Table of mean nearest-neighbour distance, surface energy and work function for films with (110) faces

This table collects calculated mean nearest-neighbour distance, surface energy and work function for 12 films with (110) faces, obtained with PBEsol in VASP.

| crystal | crystal structure | film | mean nearest-neighbour distance (Å) | surface energy (J/m²) | work function (eV) |
|---|---|---|---|---|---|
| HfC(110) | zinc blende | 5.3 Å | 2.1021 | 2.17 | 3.45 |
| HfN(110) | rock salt | 6.4 Å | 2.1619 | 3.08 | 3.49 |
| YSc2N3(110) | I4/mmm | 9.3 Å | 2.2087 | 1.10 | 3.25 |
| Si(110) | I4_1/amd | 6.7 Å | 2.4328 | 1.33 | 4.90 |
| ZrTiSi4(110) | F222 | 4.2 Å | 2.4609 | 2.01 | 3.60 |
| HfTiSi4(110) | F222 | 6.3 Å | 2.4858 | 2.37 | 4.06 |
| ZnCu3(110) | Pmmm | 8.4 Å | 2.5265 | 1.39 | 4.92 |
| FeNiPt2(110) | Pmmm | 8.6 Å | 2.5820 | 2.02 | 5.32 |
| Mg2AgPt(110) | P4/mmm | 4.4 Å | 2.7152 | 1.14 | 3.76 |
| PbSnS2(110) | P4/mmm | 14.6 Å | 2.7581 | 0.28 | 3.66 |
| AlSb(110) | Cmcm | 16.7 Å | 2.7652 | 0.50 | 4.69 |
| Sr(110) | bcc | 6.6 Å | 3.8997 | 0.39 | 2.47 |

Most crystals with a higher surface energy show a smaller mean nearest-neighbour distance. The tendency does not hold for FeNiPt2(110) and YSc2N3(110). Although FeNiPt2(110) has a higher surface energy, 2.02 J/m² against 1.10 J/m², its mean nearest-neighbour distance of 2.5820 Å is larger than the 2.2087 Å of YSc2N3(110). The surface energy ranges from 0.28 J/m² for PbSnS2(110) to 3.08 J/m² for HfN(110).